# Data on crystals that contain nitrogen: minimum optical phonon frequency and Poisson's ratio

Calculations with r2SCAN+rVV10 in VASP 6.6.1 gave the minimum optical phonon frequency and Poisson's ratio listed here for 6 crystals that contain nitrogen. The mean atomic mass is not a calculated result but follows from the formula.

| crystal | structure | min. optical phonon at Γ (cm⁻¹) | Poisson's ratio | mean atomic mass (u) |
|---|---|---|---|---|
| Al3P2N | P3m1 | 98.67 | 0.2842 | 26 |
| Sc5GaN6 | P-62m | -65.44 | 0.3173 | 32 |
| BN | R3m | 761.77 | 0.2172 | 12 |
| TiMoN2 | Imm2 | 248.21 | 0.2041 | 43 |
| Au4BrN | P-43m | 29.25 | 0.4798 | 147 |
| AlN | P-6m2 | -249.49 | 0.2901 | 20 |

Of all entries, BN has the highest minimum optical phonon frequency (761.77 cm⁻¹) and AlN the lowest (-249.49 cm⁻¹). A higher Poisson's ratio is, as a rule, accompanied by a lower minimum optical phonon frequency. Au4BrN and AlN go against this tendency. The Poisson's ratio of Au4BrN is higher (0.4798 against 0.2901), yet its minimum optical phonon frequency is higher: 29.25 cm⁻¹ against -249.49 cm⁻¹. Where the table gives a negative frequency, the mode is imaginary, and the structure in this form is therefore not stable.